# Volume per atom, elastic constant C33, elastic constant C12 and elastic constant C13: results for crystals of space group R3m

The table below lists volume per atom, elastic constant C33, elastic constant C12 and elastic constant C13 for 8 crystals of space group R3m, calculated with PBE+D3(BJ) in GPAW.

| crystal | volume per atom (Å³) | C33 (GPa) | C12 (GPa) | C13 (GPa) |
|---|---|---|---|---|
| InTe | 34.749 | 34.3 | 17.2 | 13.26 |
| WS2 | 17.351 | 60.0 | 55.1 | 15.14 |
| BiSbTe2Se | 30.461 | 49.2 | 20.1 | 26.80 |
| BiSbTe3 | 32.328 | 50.3 | 17.8 | 26.83 |
| SbAsTeSe2 | 25.591 | 50.6 | 28.1 | 28.08 |
| BiAsTe2Se | 28.251 | 51.0 | 20.5 | 28.49 |
| MgSiN2 | 10.825 | 367.6 | 107.1 | 65.30 |
| ZnSiN2 | 10.528 | 368.8 | 118.1 | 93.24 |

The largest volume per atom in the table belongs to InTe at 34.749 Å³, the smallest to ZnSiN2 at 10.528 Å³. Sorted by elastic constant C12, the crystals stand in exactly the reverse order of a sort by volume per atom. Mean volume per atom is 30.276 Å³ for the 5 crystals that contain tellurium and 12.901 Å³ for the rest.